**Crystals of two elements and their minimum direct gaps**

Calculations with PBEsol+D3(BJ), run in PySCF, provide the minimum direct gaps of the 10 crystals of two elements listed below. All calculations start from geometries that had been relaxed with r2SCAN. Mean atomic masses are fixed by the chemical formula and therefore require no calculation.

```
crystal    structure  mean atomic mass (u)  minimum direct gap (eV)
NaF        rock salt                 20.99                      6.5
NaCl       rock salt                 29.22                      5.0
SiC      zinc blende                 20.05                      4.6
KBr        rock salt                 59.50                      4.2
NaBr       rock salt                 51.45                      4.0
NaI        rock salt                 74.95                      3.4
CdCl2         rutile                 61.10                      2.1
GaS             Pnnm                 50.89                      2.0
BaO        rock salt                 76.66                      1.9
AlSb        wurtzite                 74.37                      0.9
```

As a rule, those crystals whose mean atomic mass is higher have a minimum direct gap that is smaller. Not every crystal fits. KBr has a higher mean atomic mass than GaS (59.50 u against 50.89 u), but a larger minimum direct gap (4.2 eV against 2.0 eV). Among the crystals in the table, NaF has the largest minimum direct gap, at 6.5 eV, while AlSb has the smallest, at 0.9 eV.